**Crystals that contain oxygen and their calculated minimum direct gap and formation energy**

What you see in the table are the minimum direct gap and formation energy of 13 crystals that contain oxygen, calculated with PBEsol using ABINIT 10.8.3. The column with the mean atomic mass needs no calculation at all. You can read it off the formula.

| crystal | structure | mean atomic mass (u) | minimum direct gap (eV) | formation energy (eV/atom) |
|---|---|---|---|---|
| Zr3HfO8 | P-4m2 | 48.35 | 4.13 | −3.53 |
| HfTiO4 | I-4m2 | 48.39 | 2.56 | −3.35 |
| NaLaHf2O6 | Pmm2 | 61.49 | 3.88 | −3.31 |
| ScGaSi2O7 | C2 | 25.71 | 4.18 | −2.82 |
| Ca3HfSnO7 | I4mm | 44.12 | 3.47 | −2.78 |
| NaLiTa2O6 | R32 | 48.78 | 3.10 | −2.73 |
| HfTi2Pb3O9 | P4mm | 69.32 | 1.97 | −2.45 |
| AlHO2 | Pnma | 15.00 | 5.98 | −2.41 |
| PbTiO3 | Amm2 | 60.61 | 2.31 | −2.39 |
| NaNb2AgO6 | R3 | 41.27 | 2.01 | −2.23 |
| ScInAg2O4 | P-3m1 | 54.94 | 1.52 | −1.69 |
| Rb2KVO8 | I-42m | 32.41 | 1.32 | −1.35 |
| Na2Li2TeO | R-3m | 33.91 | 0.60 | −0.90 |

If you scan the minimum direct gap column, the top value belongs to AlHO2 with 5.98 eV and the bottom value to Na2Li2TeO with 0.60 eV. In general, a higher formation energy comes with a smaller minimum direct gap in this table, with some exceptions. AlHO2 and HfTiO4 go against the trend. AlHO2 has the higher formation energy of the two (−2.41 eV/atom versus −3.35 eV/atom), but its minimum direct gap of 5.98 eV is larger than the 2.56 eV we get for HfTiO4. HfTi2Pb3O9 (−2.45 eV/atom) and AlHO2 (−2.41 eV/atom) are close in formation energy. In minimum direct gap they are clearly apart, at 1.97 eV and 5.98 eV.